# Calculated electronic permittivity and band gap for crystals of three elements

The electronic permittivity and band gap of 10 crystals of three elements are given in the table. All of them were obtained from calculations with PBE in VASP 6.6.1.

```
crystal  structure  electronic relative permittivity  band gap (eV)
CeHfO4      P4/mmm                              6.70           1.83
MgZnO2       I-42d                              3.73           1.94
CaTiO3        Amm2                              5.55           2.34
Al2InN3       Immm                              6.59           2.37
Al3InN4      P-43m                              5.35           2.37
LaScO3       P-3m1                              5.03           3.02
SnSiO4         I-4                              2.61           3.17
ZrGeO4      P4/nbm                              5.12           3.47
Li2BrCl       R-3m                              3.20           5.02
SrClF       P4/nmm                              2.86           5.94
```

The electronic permittivity is highest for CeHfO4 (6.70) and lowest for SnSiO4 (2.61). The band gap and the electronic permittivity mostly move in opposite directions here, with a larger band gap usually meaning a lower electronic permittivity. An example that does not fit is Al2InN3, whose band gap of 2.37 eV is larger than the 1.94 eV of MgZnO2, while its electronic permittivity, at 6.59, is higher than the 3.73 of MgZnO2.